For 8 point defects in crystals that contain nitrogen, the gap between filled and empty levels, maximum atomic spin moment and defect formation energy were calculated with PBEsol in SIESTA, and the results are collected below.

```
crystal    crystal structure                                            defect  gap between filled and empty levels (eV)  max. spin moment of an atom (μB)  defect formation energy (eV)
Al2PN                    R3m  P-on-Al antisite (4-fold site), cell of 28 atoms                                     0.000                             0.000                          1.61
Ba2H3NO6               P-62m                       H vacancy, cell of 23 atoms                                     0.417                             0.885                          3.06
Li3N                  P6/mmm        Li vacancy (6-fold site), cell of 31 atoms                                     0.000                             0.381                          1.30
Si3Ge3N8                  Cc  N-on-Si antisite (site 1 of 3), cell of 28 atoms                                     0.181                             0.301                          8.12
Mg2SiSnN4                I-4               Mg-on-Si antisite, cell of 40 atoms                                     0.000                             0.310                          5.92
GaInN2                   R3m                      Ga vacancy, cell of 27 atoms                                     0.033                             0.530                          7.17
AlGaIn2N4                I-4                      Ga vacancy, cell of 31 atoms                                     0.192                             0.575                          7.71
LiH2N                    I-4         H vacancy (site 1 of 2), cell of 63 atoms                                     0.533                             0.750                          2.61
```

On the whole, the maximum atomic spin moment is larger where the gap between filled and empty levels is larger, although the rule is not strict. One exception is the N-on-Si antisite in Si3Ge3N8, which has a larger gap between filled and empty levels than the Li vacancy in Li3N (0.181 eV against 0.000 eV) but a smaller maximum atomic spin moment (0.301 μB against 0.381 μB). Of the crystals in the table, the H vacancy in Ba2H3NO6 has the largest maximum atomic spin moment, at 0.885 μB, while the P-on-Al antisite in Al2PN has the smallest, at 0.000 μB. All defects considered here are neutral, with energies given for atoms exchanged with the pure elements.